Runs in VASP with r2SCAN gave the substitution energy, distance to the site's neighbours and density of states near the Fermi level of the 13 oxygen-doped crystals that contain nitrogen listed in the table.

```
crystal     crystal structure                     defect  substitution energy (eV)  mean distance to neighbours (Å)  DOS within 0.4 eV of the Fermi level (states/eV per atom)
Ta2NbN3                  Amm2  O-doped, cell of 30 atoms                     -0.72                             2.26                                                      0.091
Hf3CN2                  P-3m1  O-doped, cell of 24 atoms                     -1.07                             2.35                                                      0.255
Zr2NbCN2                 Imm2  O-doped, cell of 30 atoms                     -1.57                             2.37                                                      0.332
YIn3N4                  Pm-3m  O-doped, cell of 32 atoms                     -3.06                             2.42                                                      0.048
Ti2N                 P4_2/mnm  O-doped, cell of 24 atoms                     -1.50                             2.09                                                      0.474
ZrTiN                  Pmn2_1  O-doped, cell of 24 atoms                     -1.63                             2.20                                                      0.485
TiN                 rock salt  O-doped, cell of 32 atoms                     -1.64                             2.22                                                      0.399
In3As2N                  P3m1  O-doped, cell of 24 atoms                     -3.15                             2.54                                                      0.101
ZrHf3Nb4N8              P-6m2  O-doped, cell of 32 atoms                     -1.18                             2.28                                                      0.349
HfTi3N2                  Amm2  O-doped, cell of 24 atoms                     -1.46                             2.12                                                      0.462
Ti4CN3                   R-3m  O-doped, cell of 32 atoms                     -3.55                             2.19                                                      0.385
Ta5NbN6                  Pmm2  O-doped, cell of 24 atoms                     -0.55                             2.25                                                      0.128
NbN                 NiAs type  O-doped, cell of 36 atoms                     -1.65                             2.27                                                      0.315
```

Of the crystals in the table, O-doped In3As2N had the largest distance to the site's neighbours (2.54 Å) and O-doped Ti2N the smallest distance to the site's neighbours (2.09 Å). The table showed a tendency for the density of states near the Fermi level to be lower in crystals whose distance to the site's neighbours was larger.

O-doped Zr2NbCN2 and O-doped Ta2NbN3 were one exception. Although O-doped Zr2NbCN2 had the larger distance to the site's neighbours (2.37 Å, against 2.26 Å for O-doped Ta2NbN3), its density of states near the Fermi level of 0.332 states/eV per atom was higher than the 0.091 states/eV per atom of O-doped Ta2NbN3. The distance to the site's neighbours of O-doped Ta2NbN3 (2.26 Å) was close to that of O-doped NbN (2.27 Å). Their density of states near the Fermi level still differed clearly, at 0.091 states/eV per atom against 0.315 states/eV per atom. For the 5 crystals that contain titanium, the mean distance to the site's neighbours came to 2.16 Å. For the remaining crystals it came to 2.34 Å. The defect energies were calculated for neutral defects, with atoms exchanged with the pure elements.